Listed below are 11 crystals that contain phosphorus with their density, formation energy and mean nearest-neighbour distance. All values were calculated with r2SCAN+rVV10 in VASP.

```
crystal   structure  density (g/cm³)  formation energy (eV/atom)  mean nearest-neighbour distance (Å)
SnPHO3           Cc             4.00                       -1.70                               1.5877
ZrPCl          P3m1             3.65                       -1.37                               2.5830
YPbPS        P4/mmm             6.15                       -1.28                               2.8891
Al3B3PN5       P3m1             3.14                       -0.88                               1.7007
Al2PN           R3m             2.75                       -0.85                               2.0229
MnPS3          C2/m             2.97                       -0.73                               2.1388
Al4As3P          Pc             3.41                       -0.63                               2.4090
K4CdP2         R-3m             2.22                       -0.45                               2.9014
Ta2VP3          P-6             8.31                       -0.37                               2.4098
Ga2SbP        P-4m2             5.04                       -0.28                               2.4581
BP          WC type             3.36                        0.95                               2.1793
```

Of all crystals listed, Ta2VP3 has the highest density, at 8.31 g/cm³, and K4CdP2 the lowest, at 2.22 g/cm³. When the crystals are compared by density and by mean nearest-neighbour distance, no clear connection between the two is found.